The table lists the maximum atomic spin moment and maximum gap near the Fermi level of 11 point defects in crystals that contain germanium, all calculated with PBE in CP2K 2026.2.

```
crystal    crystal structure                                      defect  max. spin moment of an atom (μB)  max. gap near the Fermi level (eV)
Si5GeN8                  I-4                   B-doped, cell of 28 atoms                               0.1                                 3.5
Mg2TiGeO6                 R3         Mg-on-Ge antisite, cell of 40 atoms                               0.3                                 3.1
Cs2GeCl6               Fm-3m                  Al-doped, cell of 36 atoms                               0.1                                 3.0
ZrHfGe2O8              I-4m2  Ge vacancy (site 2 of 2), cell of 35 atoms                               0.9                                 2.7
MgZnGe2O6                 R3                                      25% Ga                               0.2                                 2.5
In2SiGeO7                 Cm                  Hg-doped, cell of 44 atoms                               0.2                                 1.7
GeI2                       –   I-on-Ge antisite, sheet, cell of 36 atoms                               1.2                                 1.5
GeC                 wurtzite                  Co-doped, cell of 48 atoms                               0.8                                 1.1
Ge2SiN4               P2_1/m                   C-doped, cell of 28 atoms                               0.8                                 0.9
TiPtGe          half-Heusler         Ge-on-Pt antisite, cell of 24 atoms                               0.9                                 0.4
CrGeTe3                    –                              16.7% V, sheet                               3.6                                 0.3
```

The maximum gap near the Fermi level and the maximum atomic spin moment tend to move in opposite directions: crystals with a larger maximum gap near the Fermi level mostly show a smaller maximum atomic spin moment. Compare the Ge vacancy in ZrHfGe2O8 and Hg-doped In2SiGeO7. Although the maximum gap near the Fermi level of the Ge vacancy in ZrHfGe2O8 is larger (2.7 eV against 1.7 eV), its maximum atomic spin moment (0.9 μB) is larger than the 0.2 μB of Hg-doped In2SiGeO7.